For 14 crystals of space group P4/mmm, the density of states near the Fermi level, minimum optical phonon frequency and Fermi velocity were calculated in SIESTA at the vdW-DF-cx level and are listed in the table.

```
crystal  DOS within 0.2 eV of the Fermi level (states/eV per atom)  min. optical phonon at Γ (cm⁻¹)  mean Fermi velocity (×10⁵ m/s)
CoNi                                                          1.12                              212                            3.35
AlCu                                                          0.32                              231                            9.43
ZrNbCN                                                        0.36                              205                            7.80
MgCuO2                                                        0.18                             −198                            6.41
CuIr                                                          1.53                              165                            3.37
VGa                                                           0.72                              179                            3.98
ZrTiGe2                                                       0.29                               86                            3.47
CaCoO2                                                        0.77                              209                            2.73
RhIr                                                          1.12                              173                            6.10
HfTiN2                                                        0.41                              200                            7.42
Ga2Cu                                                         0.27                               68                           10.82
GaSnTe2                                                       0.52                               21                            5.70
CaCuO2                                                        0.18                              116                            6.47
InSnTe2                                                       0.42                               37                            5.94
```

The density of states near the Fermi level and the Fermi velocity tend to move in opposite directions: where the density of states near the Fermi level is higher, the Fermi velocity is usually lower. The tendency does not hold for RhIr and ZrTiGe2. With a density of states near the Fermi level of 1.12 states/eV per atom against 0.29 states/eV per atom, RhIr still has a Fermi velocity of 6.10 ×10⁵ m/s, which is higher than the 3.47 ×10⁵ m/s of ZrTiGe2. Negative entries in the phonon table stand for imaginary frequencies. They show that the structure is not stable in this form.